### Outward shift of the neighbours and maximum shift of a host atom in a set of point defects in crystals that contain scandium

The table below gives the outward shift of the neighbours and maximum shift of a host atom of 9 point defects in crystals that contain scandium, calculated with PBEsol in Quantum ESPRESSO 7.5.

| crystal | crystal structure | defect | mean outward shift of neighbours (Å) | max. shift of a host atom (Å) |
|---|---|---|---|---|
| CuScO2 | R-3m | Sc vacancy, cell of 27 atoms | 0.264 | 0.320 |
| Sc2SnPbO6 | R3 | Sc vacancy (site 1 of 2), cell of 29 atoms | 0.249 | 0.475 |
| ScAl2InO6 | R3 | In vacancy, cell of 39 atoms | 0.141 | 0.431 |
| ScInPN | R3m | N vacancy, cell of 27 atoms | 0.137 | 0.553 |
| YSc2N3 | P2/m | Y vacancy, cell of 23 atoms | 0.096 | 0.122 |
| ScN | rock salt | N vacancy, cell of 31 atoms | 0.073 | 0.073 |
| ScPdSb | Imm2 | Sb vacancy, +0.75% biaxial strain in the (110) plane, cell of 23 atoms | 0.065 | 0.080 |
| YScAl2N4 | P2/m | Y vacancy, cell of 31 atoms | 0.039 | 0.143 |
| YSc | WC type | Y vacancy, −2.4% biaxial strain in the (0001) plane, cell of 35 atoms | -0.017 | 0.049 |

The outward shift of the neighbours is largest for the Sc vacancy in CuScO2 and smallest for the Y vacancy in YSc, with values of 0.264 Å and -0.017 Å. In most cases, a crystal whose outward shift of the neighbours is larger also has a larger maximum shift of a host atom. For the Sc vacancy in CuScO2 and the N vacancy in ScInPN, the relation is reversed. The outward shift of the neighbours of the Sc vacancy in CuScO2 is larger (0.264 Å against 0.137 Å), but its maximum shift of a host atom is smaller (0.320 Å against 0.553 Å). The same kind of exception appears for the N vacancy in ScN and the Y vacancy in YScAl2N4. Of the two, the N vacancy in ScN has the larger outward shift of the neighbours, 0.073 Å against 0.039 Å, but its maximum shift of a host atom is smaller: 0.073 Å against 0.143 Å for the Y vacancy in YScAl2N4. Of the crystals listed, 3 contain oxygen. Their mean outward shift of the neighbours is 0.218 Å, compared with 0.066 Å for the others.